**Computed density of states near the Fermi level and maximum shift of a host atom for a set of point defects in crystals that contain antimony**

This section collects the density of states near the Fermi level and maximum shift of a host atom of 12 point defects in crystals that contain antimony. Every value was obtained from PBE calculations carried out in VASP 6.6.1.

| crystal | crystal structure | defect | DOS within 0.4 eV of the Fermi level (states/eV per atom) | max. shift of a host atom (Å) |
|---|---|---|---|---|
| Pd2BiSb | P-6m2 | Sb interstitial, cell of 33 atoms | 0.480 | 2.576 |
| NiSb2 | Pnnm | Sb interstitial, cell of 25 atoms | 0.474 | 2.165 |
| Ga2SbP | R3m | Sb interstitial, cell of 29 atoms | 0.129 | 1.850 |
| SbAs4 | C2/m | As interstitial, cell of 31 atoms | 0.258 | 1.266 |
| LaSb2As3 | P-6m2 | As vacancy (next to 3 La and 3 Sb), cell of 23 atoms | 0.458 | 0.415 |
| AlInSbN | P3m1 | Sb-on-Al antisite, cell of 36 atoms | 0.259 | 0.292 |
| Ga2InSb2P | P3m1 | Ga-on-Sb antisite (next to 3 Ga and 1 In), cell of 24 atoms | 0.229 | 0.252 |
| Sb | R-3m | Sb vacancy, cell of 31 atoms | 0.333 | 0.151 |
| Ga3Sb2As | P3m1 | Ga-on-Sb antisite (site 1 of 2), cell of 24 atoms | 0.200 | 0.145 |
| In2Ag4SnSb | Pmm2 | Sb-on-Sn antisite, cell of 32 atoms | 0.369 | 0.109 |
| MnPtSb | half-Heusler | Sb-on-Mn antisite, cell of 24 atoms | 0.302 | 0.097 |
| Li2PtSb | F-43m | Li-on-Pt antisite, cell of 32 atoms | 0.281 | 0.076 |

Of the crystals listed, the Sb interstitial in Pd2BiSb has the highest density of states near the Fermi level (0.480 states/eV per atom), while the lowest density of states near the Fermi level belongs to the Sb interstitial in Ga2SbP (0.129 states/eV per atom). Within this set, the maximum shift of a host atom of a crystal gives little indication of its density of states near the Fermi level. The 3 crystals that contain gallium have a mean density of states near the Fermi level of 0.186 states/eV per atom, while the mean for the remaining crystals is 0.357 states/eV per atom.